Minimum direct gap and Poisson's ratio for a set of crystals of three elements

This table holds calculated values of the minimum direct gap and Poisson's ratio for 19 crystals of three elements. All calculations used WC and were run in SIESTA.

| crystal | minimum direct gap (eV) | Poisson's ratio |
|---|---|---|
| Li2HfF6 (P-31m) | 7.68 | 0.2346 |
| ScAlO3 (R-3) | 4.58 | 0.2918 |
| Cs2IBr (Heusler) | 4.22 | 0.2875 |
| NaYS2 (R-3m) | 2.95 | 0.2275 |
| BaPbF6 (R-3m) | 2.42 | 0.3303 |
| GaAlP2 (P-4m2) | 1.59 | 0.2560 |
| LiBeP (P4/nmm) | 1.56 | 0.2095 |
| Li4AsH (I4_1/a) | 1.34 | 0.3202 |
| Zn3TeS2 (I-4m2) | 1.19 | 0.3299 |
| SrLi4N2 (I4_1/amd) | 1.17 | 0.2671 |
| B2SbAs (P3m1) | 1.09 | 0.1575 |
| VFeSb (half-Heusler) | 0.91 | 0.3676 |
| CaLiSb (P4/nmm) | 0.85 | 0.2041 |
| PtTeS (F-43m) | 0.76 | 0.3087 |
| Pb3Te2S (P-3m1) | 0.62 | 0.2623 |
| Sn2SeS3 (R-3m) | 0.55 | 0.2348 |
| MgGeAs2 (I-42d) | 0.52 | 0.3102 |
| GaCuTe2 (I-42d) | 0.30 | 0.3000 |
| Pb2SeS (P4/mmm) | 0.22 | 0.2708 |

We see no clear connection between the minimum direct gap and the Poisson's ratio among these crystals. The highest Poisson's ratio belongs to VFeSb, at 0.3676. The lowest belongs to B2SbAs, at 0.1575.